The table below gives the minimum direct gap and effective electron mass of 8 crystals of four elements, as calculated with GLLB-SC in GPAW 26.7.0. The calculations were done on structures that had previously been relaxed with PBE. The mean atomic mass in the table was not calculated but follows from the formula of each crystal.

```
crystal	structure	minimum direct gap (eV)	mean atomic mass (u)	electron mass (mₑ)
Li2TaNbO6	R-3	5.32	38.37	0.8
Li3TaTe4O12	P1	5.02	45.21	1.3
AlGaIn2O6	R3	4.04	42.23	0.3
K4BeAsP	R3m	3.23	38.76	0.4
BaSrMg4As4	P-3m1	2.80	62.19	0.5
Zn2Cd2SeS3	P3m1	2.15	66.34	0.2
GaInCu2O4	Pnnm	1.61	46.95	0.4
Ge2SnTeSe2	P3m1	0.76	91.59	0.3
```

The minimum direct gap is largest for Li2TaNbO6 (5.32 eV) and smallest for Ge2SnTeSe2 (0.76 eV). Where the mean atomic mass is higher, the minimum direct gap is mostly smaller. An exception is seen with Li3TaTe4O12 and K4BeAsP: Li3TaTe4O12 has the higher mean atomic mass (45.21 u against 38.76 u), yet its minimum direct gap (5.02 eV) is larger than that of K4BeAsP (3.23 eV). For the 4 crystals that contain oxygen, the mean minimum direct gap is 4.00 eV. For the remaining ones, it is 2.23 eV.